### Lattice parameter a, Debye temperature, shear modulus and longitudinal speed of sound of crystals of space group C222 that contain phosphorus

GFN1-xTB calculations in tblite gave the lattice parameter a, Debye temperature, shear modulus and longitudinal speed of sound listed here for 11 crystals of space group C222 that contain phosphorus.

| crystal | a (Å) | elastic Debye temperature (K) | shear modulus (GPa) | longitudinal speed of sound (km/s) |
|---|---|---|---|---|
| B6SbAsP4 | 4.6862 | 758.7 | 121.7 | 8.71 |
| Al6P5N | 5.4337 | 486.9 | 36.4 | 7.23 |
| Al6AsP5 | 5.5576 | 453.5 | 36.2 | 6.84 |
| Al4GaInP6 | 5.6493 | 403.0 | 34.6 | 6.28 |
| Al6SbAsP4 | 5.6083 | 372.8 | 29.9 | 5.98 |
| AlGa2In2P5 | 5.7317 | 337.2 | 32.8 | 5.46 |
| Al4Ga2SbAs4P | 5.6795 | 299.0 | 27.5 | 4.90 |
| In6P5N | 5.8540 | 264.1 | 25.4 | 4.59 |
| In6AsP5 | 5.9886 | 249.1 | 23.6 | 4.51 |
| In3AsP2 | 6.0041 | 230.4 | 21.0 | 4.29 |
| In3As2P | 6.0390 | 197.7 | 16.7 | 3.89 |

Longitudinal speed of sound and lattice parameter a mostly run opposite: a higher longitudinal speed of sound usually comes with a smaller lattice parameter a. One exception is Al4GaInP6 compared with Al6SbAsP4: a higher longitudinal speed of sound (6.28 km/s against 5.98 km/s), but a larger lattice parameter a (5.6493 Å against 5.6083 Å). At 6.0390 Å, the lattice parameter a of In3As2P is the largest in the table. At 4.6862 Å, that of B6SbAsP4 is the smallest.